## Computed basal-plane product of resistivity and mean free path, volume per atom and basal-plane Drude plasma energy of crystals that contain nitrogen

Below are the basal-plane product of resistivity and mean free path, volume per atom and basal-plane Drude plasma energy of 16 crystals that contain nitrogen. None of these numbers are measured. They come from PBEsol calculations done in VASP 6.6.1. The average atomic mass is just a consequence of the composition, so it is not an output of the calculations.

\begin{tabular}{lrrrrr}
\hline
crystal & structure & basal-plane product of resistivity and mean free path (×10⁻¹⁶ Ω m²) & volume per atom (Å³) & basal-plane Drude plasma energy (eV) & mean atomic mass (u) \\
\hline
VMoN2 & P-6m2 & 8.19 & 9.2 & 5.3 & 44 \\
VWN2 & P-6m2 & 8.62 & 9.3 & 5.2 & 66 \\
NbMo2CN2 & P-6m2 & 13.10 & 10.2 & 4.3 & 54 \\
TiTa2N3 & P-6m2 & 12.03 & 10.3 & 3.7 & 75 \\
NbW2CN2 & P-6m2 & 12.10 & 10.3 & 4.7 & 83 \\
Nb2MoCN2 & P3m1 & 22.41 & 10.5 & 2.7 & 54 \\
HfTi2C2N & I4mm & 12.70 & 10.6 & 4.9 & 52 \\
HfTaVN3 & P-6 & 25.59 & 10.8 & 2.9 & 75 \\
NbVN2 & P3m1 & 14.68 & 11.6 & 3.2 & 43 \\
WMoN & R3m & 9.35 & 11.9 & 5.0 & 98 \\
Zr2HfCN2 & P3m1 & 8.55 & 12.0 & 7.3 & 67 \\
Nb3CN & R3m & 8.41 & 12.5 & 5.3 & 61 \\
Ta3VN2 & P3m1 & 10.56 & 12.6 & 5.2 & 104 \\
Ta3NbN2 & P3m1 & 11.04 & 13.3 & 5.7 & 111 \\
Al3SbN2 & P3m1 & 16.20 & 14.8 & 6.9 & 38 \\
Ca2N & R-3m & 21.96 & 23.2 & 3.2 & 31 \\
\hline
\end{tabular}

- On the whole, the basal-plane product of resistivity and mean free path goes down as the basal-plane Drude plasma energy goes up: where the basal-plane Drude plasma energy is higher, the basal-plane product of resistivity and mean free path is usually smaller.
- The trend does not hold everywhere. Al3SbN2 has a higher basal-plane Drude plasma energy than WMoN (6.9 eV vs. 5.0 eV), and still its basal-plane product of resistivity and mean free path (16.20 ×10⁻¹⁶ Ω m²) is larger than that of WMoN (9.35 ×10⁻¹⁶ Ω m²).
- Likewise, Ta3NbN2 has a higher basal-plane Drude plasma energy than VWN2 (5.7 eV and 5.2 eV), while the basal-plane product of resistivity and mean free path of Ta3NbN2, 11.04 ×10⁻¹⁶ Ω m², is larger than the 8.62 ×10⁻¹⁶ Ω m² found for VWN2.
- Of all the entries, HfTaVN3 comes out with the largest basal-plane product of resistivity and mean free path (25.59 ×10⁻¹⁶ Ω m²) and VMoN2 with the smallest (8.19 ×10⁻¹⁶ Ω m²).